Crystals of four elements and their calculated volume per atom, Debye temperature and density

The table below lists the volume per atom, Debye temperature and density of 11 crystals of four elements. All values were calculated with PET-OMat-S in UPET.

```
crystal     structure  volume per atom (Å³)  elastic Debye temperature (K)  density (g/cm³)
GaCuSiSe4        Aem2                  24.1                         240.84              4.7
AlGaBiP            P1                  26.7                         252.84              5.2
VAl2Fe4W       P4/mmm                  12.1                         518.58              8.8
MnCo2Ni4Pt       Pmm2                  11.7                         412.07             10.7
Co2NiPtSi8       P2/m                  13.7                         378.87              6.0
Ti4CrFe2Ni        R3m                  13.2                         451.69              6.5
ZrHf2Si3N8         P1                  11.9                         500.70              6.4
AlGaInN3           Cm                  12.7                         573.67              5.5
GaInAsN          P3m1                  19.5                         305.07              5.8
LaZn3SiPb    P6_3/mmc                  21.8                         148.79              7.2
Na2Cu2MoO6       C2/m                  12.7                         421.41              4.3
```

In most cases, a larger volume per atom goes together with a lower Debye temperature. A comparison of AlGaInN3 with MnCo2Ni4Pt runs against this tendency: AlGaInN3 has a larger volume per atom (12.7 Å³ against 11.7 Å³), and yet its Debye temperature, 573.67 K, is higher than the 412.07 K of MnCo2Ni4Pt.